# Crystals of four elements compared by shear modulus, elastic constant C44, volume per atom and elastic constant C12

Here we compare shear modulus, elastic constant C44, volume per atom and elastic constant C12 for 12 crystals of four elements. The values come from calculations with MACE-MPA-0, run in MACE 0.3.16.

```
crystal    structure  shear modulus (GPa)  C44 (GPa)  volume per atom (Å³)  C12 (GPa)
MgZrAl2O6     P4/mmm               122.73     113.46                  9.74       98.2
MgInAu2Sn      P-6m2                16.16      18.86                 23.42       51.2
MnAl9HgMo      P-6m2                14.49       8.72                 17.09       76.2
YSc2AlN4         R3m               127.39     125.54                 11.51      115.6
Hf2NbSiC4       P3m1                38.68      35.70                 14.36      113.7
Ba2MgTeO6      Fm-3m                62.65      84.38                 14.04       77.4
NbVCN           P3m1               112.04      79.59                 10.12      205.0
GaCuTeSe      P4/mmm                26.85      22.14                 21.15       57.3
YSc2InN4       I-4m2               123.67     131.33                 12.71      100.5
EuYAl6Ru4     P6/mmm                51.01      71.83                 17.54       76.9
HfTiWC2          R3m                95.90      63.34                 12.45      130.2
InB4Sb4As        R3m                14.55       4.22                 20.63       52.1
```

The largest volume per atom belongs to MgInAu2Sn (23.42 Å³). The smallest volume per atom belongs to MgZrAl2O6 (9.74 Å³). Look at elastic constant C12 and volume per atom side by side. A higher elastic constant C12 usually comes with a smaller volume per atom. HfTiWC2 goes against this. Its elastic constant C12 is higher than that of MgZrAl2O6, 130.2 GPa against 98.2 GPa. Yet its volume per atom is larger: 12.45 Å³ against 9.74 Å³. Of the crystals listed, 3 contain nitrogen. On average their volume per atom is 11.45 Å³, against 16.71 Å³ for the rest.